Listed below are the volume per atom, formation energy and maximum atomic spin moment of 10 crystals of four elements, as calculated with PBE+U in VASP.

```
crystal     structure  volume per atom (Å³)  formation energy (eV/atom)  max. spin moment of an atom (μB)
GdPt2SiGe      P4/nmm                 18.38                       -0.98                               6.9
V2CrCuO6           C2                 10.39                       -2.10                               2.9
K2MgMnF6       P4/mmm                 14.40                       -3.30                               4.7
CrFe4NiO8        Imm2                 11.19                       -1.62                               4.3
Na2TiMn3O8         Cc                 11.63                       -2.22                               3.9
Ni2BiSbO6          R3                 12.29                       -1.58                               1.8
Ba2Al2FeO6       C2/m                 15.13                       -2.74                               3.8
Gd2AuAsP2        Pnma                 21.68                       -0.96                               6.9
NaTaFeO4       P4_322                 12.72                       -2.58                               3.7
KLiMn3O7         Fmmm                 10.93                       -1.96                               3.2
```

Looking at the volume per atom column, the values range from 10.39 Å³ for V2CrCuO6 up to 21.68 Å³ for Gd2AuAsP2. On the whole, a larger maximum atomic spin moment tends to come with a larger volume per atom.

This does not hold for CrFe4NiO8 and NaTaFeO4. The maximum atomic spin moment of CrFe4NiO8 is larger (4.3 μB against 3.7 μB), but its volume per atom of 11.19 Å³ is smaller than the 12.72 Å³ of NaTaFeO4. Averaged over the 7 crystals that contain oxygen, the volume per atom is 12.04 Å³. For the remaining crystals the mean is 18.15 Å³.